**Notes on films with (110) faces: electron affinity, band gap and ionisation energy**

Each row is one of 8 films with (110) faces. The columns hold the electron affinity, band gap and ionisation energy. We calculated them in GPAW with PBE. The crystal structures were relaxed beforehand with a different method, PBEsol.

| crystal | crystal structure | film | electron affinity (eV) | band gap (eV) | ionisation energy (eV) |
|---|---|---|---|---|---|
| CsCl(110) | rock salt | 9.7 Å | 1.2 | 4.296 | 5.5 |
| NaCl(110) | rock salt | 9.9 Å | 1.9 | 4.318 | 6.2 |
| PbTe(110) | rock salt | 4.6 Å | 3.3 | 1.153 | 4.5 |
| Li3Sb(110) | Fm-3m | 6.9 Å | 3.5 | 0.630 | 4.1 |
| PbS(110) | rock salt | 16.7 Å | 3.5 | 0.841 | 4.3 |
| AlAs(110) | zinc blende | 18.1 Å | 4.3 | 0.930 | 5.2 |
| BeSnP2(110) | I-42d | 9.5 Å | 4.7 | 0.462 | 5.1 |
| PtSnS4(110) | Imma | 10.2 Å | 5.2 | 0.578 | 5.7 |

Of all crystals here, NaCl(110) has the largest band gap: 4.318 eV. BeSnP2(110) has the smallest band gap: 0.462 eV. In most cases a larger electron affinity goes with a smaller band gap. Compare AlAs(110) with Li3Sb(110). The electron affinity is 4.3 eV for AlAs(110) and 3.5 eV for Li3Sb(110). By the tendency, you would expect the opposite of what we find: the band gap of AlAs(110) is larger, 0.930 eV against 0.630 eV.